Data on crystals of space group I4mm that contain oxygen: density, formation energy and lattice parameter a

This table collects the calculated density, formation energy and lattice parameter a of 10 crystals of space group I4mm that contain oxygen. All values come from PBE+D3(BJ) calculations carried out in VASP 6.6.1.

\begin{tabular}{lrrr}
\hline
crystal & density (g/cm³) & formation energy (eV/atom) & a (Å) \\
\hline
CuSn7O8 & 6.229 & -1.25 & 3.8339 \\
ZnSnO2 & 5.521 & -1.33 & 3.8213 \\
ZnSn3O4 & 5.910 & -1.27 & 5.4417 \\
Bi3SbBr4O4 & 7.582 & -1.29 & 5.5176 \\
La3YI4O4 & 5.927 & -2.99 & 5.7741 \\
Ca3TaAsO7 & 4.941 & -2.57 & 3.9905 \\
MgZnSn2O4 & 4.788 & -1.48 & 5.4835 \\
MgSn7O8 & 5.855 & -1.49 & 3.8556 \\
ZnCuSn2O4 & 5.529 & -0.98 & 5.4577 \\
ZnCu3O4 & 5.627 & -0.53 & 5.4659 \\
\hline
\end{tabular}

Judged from this table, lattice parameter a and density are not related in any obvious manner. The values of lattice parameter a span the interval between ZnSnO2, with 3.8213 Å, and La3YI4O4, with 5.7741 Å. A nearly identical lattice parameter a need not mean a similar density, as Bi3SbBr4O4 (5.5176 Å, 7.582 g/cm³) and MgZnSn2O4 (5.4835 Å, 4.788 g/cm³) show.